The mean nearest-neighbour distance and minimum direct gap of 16 sheets that contain sulfur were calculated with VASP 6.6.1 at the rev-vdW-DF2 level and are collected in the table.

```
crystal              form  mean nearest-neighbour distance (Å)  minimum direct gap (eV)
BiSbTe2S         2 layers                               2.9044                      0.4
SnSeS            5 layers                               2.6550                      0.6
Sn3Se4S2         2 layers                               2.6547                      0.7
Ge5Sn3Se5S3      2 layers                               2.5696                      0.8
WMoTeS3          2 layers                               2.4578                      0.8
Ge2BiSbS5    single layer                               2.7069                      0.8
Al2Ge2S5     single layer                               2.5155                      1.1
PtSnSe3S     single layer                               2.5090                      1.2
Ge6Sn2Se5S3  single layer                               2.5325                      1.2
Mo2Te3S      single layer                               2.5689                      1.2
Ga4TeSeS2    single layer                               2.4458                      1.3
W3MoSeS7         2 layers                               2.4226                      1.5
Hf3Se5S      single layer                               2.6128                      1.5
SnS2             4 layers                               2.5938                      1.6
WS2              2 layers                               2.4157                      1.9
Pb3SO6       single layer                               1.8998                      2.9
```

At the top end, Pb3SO6 reaches a minimum direct gap of 2.9 eV, and at the bottom end BiSbTe2S has 0.4 eV. The mean nearest-neighbour distance generally runs against the minimum direct gap: where one is larger, the other is usually smaller. Compare Hf3Se5S and WMoTeS3: 1.5 eV against 0.8 eV for the minimum direct gap, but 2.6128 Å against 2.4578 Å for the mean nearest-neighbour distance, so the mean nearest-neighbour distance of Hf3Se5S is larger despite its larger minimum direct gap.